Mean nearest-neighbour distance, minimum direct gap, lattice parameter c and lattice parameter b of crystals of space group Fmm2 that contain bromine

The table gives calculated values for 7 crystals of space group Fmm2 that contain bromine. It shows the mean nearest-neighbour distance, minimum direct gap, lattice parameter c and lattice parameter b. We used PBEsol in VASP 6.6.1 for all of them.

| crystal | mean nearest-neighbour distance (Å) | minimum direct gap (eV) | c (Å) | b (Å) |
|---|---|---|---|---|
| Ag3SBr | 2.511 | 1.01 | 9.80 | 9.566 |
| Cs2Ga2Br3Cl3 | 2.747 | 1.63 | 10.68 | 10.859 |
| Cs2Al2Br3Cl3 | 2.716 | 1.88 | 10.73 | 10.889 |
| Cs2SnI3Br3 | 3.002 | 0.28 | 11.34 | 11.237 |
| Cs2In2Br3Cl3 | 2.884 | 1.50 | 11.15 | 11.395 |
| Cs2Tl2Br3Cl3 | 2.936 | 1.09 | 11.30 | 11.521 |
| Cs2Pb2Br5Cl | 3.038 | 1.69 | 11.50 | 11.907 |

- Cs2Pb2Br5Cl has the largest lattice parameter b in the table, at 11.907 Å. Ag3SBr has the smallest lattice parameter b, at 9.566 Å.
- There is a trend in the table. Crystals with a larger lattice parameter c tend to have a larger lattice parameter b.
- Cs2SnI3Br3 does not fit the trend when compared with Cs2In2Br3Cl3. It has the larger lattice parameter c of the two (11.34 Å and 11.15 Å). However, its lattice parameter b is smaller (11.237 Å and 11.395 Å).
- We can follow one element down its group: Cs2Al2Br3Cl3 10.889 Å, Cs2Ga2Br3Cl3 10.859 Å, Cs2In2Br3Cl3 11.395 Å, Cs2Tl2Br3Cl3 11.521 Å. The lattice parameter b does not follow a single direction.

These calculations do not show whether all of these crystals can be made. Some of them exist only on paper.